## Point defects in crystals that contain chlorine: calculated maximum gap near the Fermi level and defect formation energy

We report the maximum gap near the Fermi level and defect formation energy of 18 point defects in crystals that contain chlorine. All values were obtained from PBE calculations performed with CP2K.

| crystal | crystal structure | defect | max. gap near the Fermi level (eV) | defect formation energy (eV) |
|---|---|---|---|---|
| CdSnCl6 | – | Cl-on-Sn antisite, sheet, cell of 32 atoms | 1.0 | 7.3 |
| Y4AsClO4 | P2/m | Y vacancy (site 2 of 2), cell of 29 atoms | 1.0 | 6.1 |
| Cs2SnCl6 | Fm-3m | Cs vacancy, cell of 35 atoms | 2.6 | 5.7 |
| Ca3PCl3 | Pm-3m | Cl vacancy, cell of 27 atoms | 1.2 | 4.6 |
| CsK3Cl4 | Pm-3m | Cl vacancy (next to 6 K), cell of 31 atoms | 3.7 | 4.5 |
| Na4BrCl3 | Immm | Br vacancy, −0.75% biaxial strain in the (100) plane, cell of 31 atoms | 3.4 | 4.1 |
| LuBi2ClO4 | P4/mmm | Cl vacancy, cell of 31 atoms | 0.8 | 3.1 |
| KSn2Cl5 | I4/mcm | Cl vacancy (1-fold site), cell of 31 atoms | 1.7 | 2.8 |
| K2NaCl3 | P-3m1 | H interstitial, cell of 25 atoms | 2.4 | 2.6 |
| NaAg3Br2Cl2 | P4mm | Cl vacancy (next to 5 Ag and 1 Na), cell of 31 atoms | 1.0 | 2.1 |
| AgCl | rock salt | O interstitial, cell of 33 atoms | 0.9 | 1.5 |
| MgH4Cl2O2 | C2/m | Li interstitial, cell of 37 atoms | 5.1 | 1.1 |
| KCl | Immm | K vacancy, −1% biaxial strain in the (110) plane, cell of 31 atoms | 5.2 | 1.1 |
| Cs3Sb2Cl9 | P321 | O interstitial, cell of 29 atoms | 1.9 | 0.6 |
| Ag4Br3Cl | Pm-3m | Cl interstitial, cell of 33 atoms | 0.8 | 0.6 |
| Na4Li2MnCl8 | I4/mmm | Na-on-Li antisite, cell of 30 atoms | 2.7 | −0.1 |
| Li2BrCl | R-3m | Cl-on-Br antisite, cell of 28 atoms | 5.1 | −0.5 |
| LiPdClO6 | P312 | H interstitial, cell of 28 atoms | 0.3 | −1.4 |

Of all entries, the K vacancy in KCl shows the largest maximum gap near the Fermi level, 5.2 eV, whereas the maximum gap near the Fermi level of the H interstitial in LiPdClO6, 0.3 eV, is the smallest. For the crystals listed, the defect formation energy shows no evident dependence on the maximum gap near the Fermi level. The mean maximum gap near the Fermi level is 0.9 eV for the 3 crystals that contain silver and 2.5 eV for all others.

All defects are neutral, and their energies refer to the exchange of atoms with the pure elements.